Here are the calculated longitudinal speed of sound and shear modulus for 18 crystals of two elements, obtained with PBEsol in the unnamed plane-wave code.

| crystal | structure | longitudinal speed of sound (km/s) | shear modulus (GPa) |
|---|---|---|---|
| AlRh | NiAs type | 6.091 | 76 |
| MgSe | rock salt | 5.407 | 44 |
| RbIn | Fd-3m | 2.344 | 8 |
| Nb2F | Fmmm | 5.617 | 55 |
| PtSb | NiAs type | 3.841 | 35 |
| GeSn | wurtzite | 4.141 | 32 |
| In2Co | I4/mcm | 3.632 | 47 |
| Si4C | C2/m | 8.954 | 71 |
| ZrPt8 | I4/mmm | 4.477 | 96 |
| AlAg | WC type | 4.738 | 36 |
| Ca2Ge | antifluorite | 5.003 | 25 |
| NbC | rock salt | 8.751 | 213 |
| MgIn3 | Cu3Au type | 3.008 | 9 |
| ThSc | P4/mmm | 3.400 | 30 |
| In2Ru | Fddd | 4.492 | 54 |
| ZrAg | P4/mmm | 4.336 | 37 |
| Pd3Se2 | R32 | 4.236 | 35 |
| ZrS2 | P2_1/c | 5.297 | 39 |

Of the crystals in the table, Si4C has the highest longitudinal speed of sound, 8.954 km/s, and RbIn the lowest longitudinal speed of sound, 2.344 km/s. There is a tendency for the longitudinal speed of sound to be higher in crystals whose shear modulus is higher. Compare In2Co with Ca2Ge: shear modulus 47 GPa against 25 GPa, longitudinal speed of sound 3.632 km/s against 5.003 km/s. The shear modulus of In2Co is higher, and still its longitudinal speed of sound is lower. Split the table by whether the crystals contain indium: the 4 that do average 3.369 km/s in longitudinal speed of sound, the others 5.306 km/s.